### Crystals of three elements: formation energy and Fermi velocity

The formation energy and Fermi velocity in the following table were computed in GPAW 26.7.0 with PBEsol, for 9 crystals of three elements. Unlike the other columns, the mean atomic mass was not calculated but taken from the formula.

| crystal | structure | formation energy (eV/atom) | mean Fermi velocity (×10⁵ m/s) | mean atomic mass (u) |
|---|---|---|---|---|
| MgZn2Ag | Heusler | -0.0678 | 12.648 | 65.73 |
| Li2CdPb | P-6m2 | 0.0386 | 8.751 | 83.37 |
| MgInGe | half-Heusler | 0.0025 | 8.152 | 70.58 |
| InNiSn | P3m1 | -0.0365 | 7.035 | 97.41 |
| TiTaSi2 | Immm | -0.4738 | 5.519 | 71.25 |
| TiWN2 | P-3m1 | -1.0958 | 4.069 | 64.93 |
| TiMnCo2 | Heusler | -0.2635 | 2.808 | 55.17 |
| CoNi2Cu | Pmm2 | 0.0655 | 2.486 | 59.97 |
| Co2MoSi | Heusler | -0.1361 | 1.692 | 60.48 |

Looking down the columns, the crystals with the higher Fermi velocity usually also have the higher mean atomic mass. MgZn2Ag and InNiSn go against this. The Fermi velocity of MgZn2Ag is higher (12.648 ×10⁵ m/s against 7.035 ×10⁵ m/s), but its mean atomic mass is lower than that of InNiSn (65.73 u against 97.41 u).

The lowest Fermi velocity belongs to Co2MoSi, at 1.692 ×10⁵ m/s. The highest belongs to MgZn2Ag, at 12.648 ×10⁵ m/s. If you separate the 3 crystals that contain cobalt from the others, the mean Fermi velocity comes to 2.329 ×10⁵ m/s for them and 7.696 ×10⁵ m/s for the rest.